**A table of surface energy and mean nearest-neighbour distance for films that contain palladium**

All values in the table are calculated results: the surface energy and mean nearest-neighbour distance of 11 films that contain palladium, obtained with PET-MAD-S 1.6 in UPET.

\begin{tabular}{lrrrr}
\hline
crystal & crystal structure & film & surface energy (J/m²) & mean nearest-neighbour distance (Å) \\
\hline
Pd3B(001) & Pnma & 9.7 Å & 1.48 & 2.0945 \\
K2PdF4(001) & I4/mmm & 12.8 Å & 0.25 & 2.2578 \\
PdGe(010) & Pnma & 7.2 Å & 1.18 & 2.4696 \\
Li2GaPd(110) & F-43m & 8.5 Å & 0.96 & 2.5357 \\
Pd2SiGe(110) & P4/mmm & 8.6 Å & 0.78 & 2.5360 \\
HfPdSi(001) & Pnma & 11.3 Å & 2.54 & 2.5478 \\
CuPd(110) & CsCl type & 18.8 Å & 1.65 & 2.5705 \\
LiPd2Ge(110) & Heusler & 4.2 Å & 0.86 & 2.5750 \\
LiMgPdSn(110) & F-43m & 9.1 Å & 0.93 & 2.7089 \\
Y2PdPtBi2(11-20) & R3m & 4.7 Å & 1.07 & 2.7259 \\
Ag2PdSn(100) & Pmn2\_1 & 7.0 Å & 0.85 & 2.8082 \\
\hline
\end{tabular}

The surface energy and the mean nearest-neighbour distance do not seem to be connected in any clear way here. The mean nearest-neighbour distance ranges from 2.0945 Å for Pd3B(001) up to 2.8082 Å for Ag2PdSn(100).